Calculated density of states near the Fermi level and surface energy of films that contain tin

The table below lists the density of states near the Fermi level and surface energy of 12 films that contain tin, all of which were calculated with r2SCAN in the unnamed plane-wave code.

```
crystal,crystal structure,film,DOS within 0.2 eV of the Fermi level (states/eV per atom),surface energy (J/m²)
MgNi2Sn(110),Heusler,6.5 Å,0.570,1.16
La2Ni2Sn(100),P4/mbm,11.2 Å,0.604,1.09
AuSn(10-10),NiAs type,11.3 Å,0.478,0.64
VSn2(010),Fddd,9.5 Å,0.672,1.06
LiNi2Sn(110),Heusler,8.5 Å,0.522,1.07
LaNiSnH2(11-20),P6_3/mmc,8.9 Å,0.458,1.21
Au9HgSn2(100),C2,13.1 Å,0.274,0.51
AgSnBi(11-20),R-3m,9.0 Å,0.421,0.53
SiSn2C(11-20),R3m,5.8 Å,0.507,0.78
CoSn2(101),I4/mcm,6.1 Å,0.633,0.79
Nb4Sn3(101),I4/mmm,10.6 Å,0.696,1.81
NiPdSn4(101),P4/mmm,14.6 Å,0.420,0.60
```

The density of states near the Fermi level ranges from 0.274 states/eV per atom for Au9HgSn2(100) up to 0.696 states/eV per atom for Nb4Sn3(101). Looking across the table, the density of states near the Fermi level and the surface energy mostly move together, so that a higher density of states near the Fermi level usually comes with a higher surface energy. The comparison between CoSn2(101) and LaNiSnH2(11-20) runs the other way. Although the density of states near the Fermi level of CoSn2(101) is higher, at 0.633 states/eV per atom against 0.458 states/eV per atom, its surface energy is lower, at 0.79 J/m² against 1.21 J/m².